# Calculated density, minimum optical phonon frequency and mean nearest-neighbour distance of crystals that contain barium

For 20 crystals that contain barium, the table reports the density, minimum optical phonon frequency and mean nearest-neighbour distance as calculated with MACE-MPA-0 in MACE 0.3.16.

| crystal | structure | density (g/cm³) | min. optical phonon at Γ (cm⁻¹) | mean nearest-neighbour distance (Å) |
|---|---|---|---|---|
| BaNbAl2O6 | R32 | 5.573 | -287 | 1.9834 |
| Ba4MgO5 | I4/m | 5.566 | -234 | 2.4616 |
| Ba6TeCN2 | P-6m2 | 5.151 | -203 | 2.8948 |
| BaCaNbFeO6 | F-43m | 5.296 | -172 | 2.1837 |
| BaCaV2O6 | P-6m2 | 4.578 | -172 | 2.1340 |
| Ba2TaSbO6 | P4/mmm | 7.154 | -150 | 2.2445 |
| Ba4CaSn5O15 | P4/mmm | 6.562 | -127 | 2.2431 |
| Ba2CaSn3O9 | Cmmm | 6.336 | -126 | 2.2306 |
| Ba2TaSbO6 | R-3 | 7.060 | -90 | 2.2031 |
| Ba2MgI2Cl4 | I4/mmm | 3.374 | -52 | 2.7106 |
| BaSrO4 | Cmmm | 4.926 | -35 | 1.8807 |
| BaI2 | Pnma | 4.887 | 19 | 3.5438 |
| CsBaI3 | Cmcm | 3.932 | 21 | 3.5595 |
| BaCd2SbP | P3m1 | 5.753 | 58 | 2.8914 |
| BaSrCu2O4 | Amm2 | 5.410 | 62 | 2.0751 |
| Ba2RuPbO6 | C2/m | 7.376 | 64 | 2.2287 |
| Ba3IrO6 | C2/m | 6.632 | 66 | 2.1760 |
| Ba3HfSn2O9 | P4/mmm | 7.311 | 68 | 2.2641 |
| BaCO3 | R3m | 4.066 | 122 | 1.5958 |
| Ba2AlSbO6 | Fm-3m | 6.556 | 134 | 2.1727 |

The minimum optical phonon frequency and the density show no clear relation in this table. The mean minimum optical phonon frequency is -149 cm⁻¹ for the 4 crystals that contain calcium and -27 cm⁻¹ for all other entries. The table places Ba2AlSbO6 at the top in minimum optical phonon frequency with 134 cm⁻¹ and BaNbAl2O6 at the bottom with -287 cm⁻¹.

Negative entries in this table stand for imaginary phonon frequencies. Where one appears, the structure is not stable in the form given.